The table lists the electron affinity and minimum direct gap of 10 films that contain magnesium, calculated with SCAN in VASP 6.6.1. Structures come from an earlier relaxation with PBEsol.

| crystal | crystal structure | film | electron affinity (eV) | minimum direct gap (eV) |
|---|---|---|---|---|
| Mg2OsH6(111) | Fm-3m | 15.3 Å | 1.625 | 3.7 |
| Mg2Ge(111) | antifluorite | 14.7 Å | 2.661 | 1.2 |
| Mg2SeS(010) | Pmmn | 21.3 Å | 2.692 | 2.8 |
| MgWO4(110) | I4_1/amd | 7.1 Å | 3.348 | 4.2 |
| Mg2AsCl(11-20) | R3m | 10.9 Å | 3.497 | 1.2 |
| Mg2Si(110) | antifluorite | 11.2 Å | 3.554 | 0.7 |
| MgCdS2(11-20) | P3m1 | 8.2 Å | 3.660 | 3.0 |
| MgGeN2(11-20) | P3m1 | 6.4 Å | 3.974 | 1.3 |
| MgGeAs2(010) | Pna2_1 | 12.6 Å | 4.165 | 1.5 |
| MgTa2O6(001) | P4_2/mnm | 18.4 Å | 4.751 | 3.1 |

The largest minimum direct gap in the table belongs to MgWO4(110) (4.2 eV), the smallest to Mg2Si(110) (0.7 eV). In this set, the minimum direct gap does not follow the electron affinity in any clear way.